**Minimum direct gap and effective hole mass of crystals that contain lead: calculated values**

For 8 crystals that contain lead, the minimum direct gap and effective hole mass were computed at the RPBE level with SIESTA 5.4.2. The values are given in the table. Structural relaxation had been performed beforehand with PBE. The column for mean atomic mass followed from the composition alone and did not depend on the calculations. The calculations did not show that all of the crystals can be prepared. Some of them exist only on paper.

| crystal | structure | minimum direct gap (eV) | hole mass (mₑ) | mean atomic mass (u) |
|---|---|---|---|---|
| Ca2PbF6 | P-3m1 | 5.134 | 5.186 | 44.59 |
| HfAl2PbO6 | Imm2 | 3.446 | 1.273 | 53.56 |
| ScNbPb2O6 | Amm2 | 2.881 | 0.655 | 64.83 |
| HfSnPb2O6 | P4mm | 2.592 | 0.753 | 80.76 |
| SrSn2PbO6 | I-42m | 1.622 | 1.562 | 62.82 |
| ScPb2BiO6 | Imm2 | 1.417 | 0.980 | 76.43 |
| Ba2TiPbO6 | P4/mmm | 0.813 | 1.323 | 62.57 |
| ZnCdPb6Se8 | P2/m | 0.646 | 0.208 | 128.30 |

The mean atomic mass tended to fall as the effective hole mass rose. Against this tendency, the effective hole mass of SrSn2PbO6 (1.562 mₑ) exceeded that of HfAl2PbO6 (1.273 mₑ), while the mean atomic mass of SrSn2PbO6, at 62.82 u, was higher than that of HfAl2PbO6, at 53.56 u. Of the crystals listed, Ca2PbF6 had the largest effective hole mass (5.186 mₑ) and ZnCdPb6Se8 the smallest (0.208 mₑ).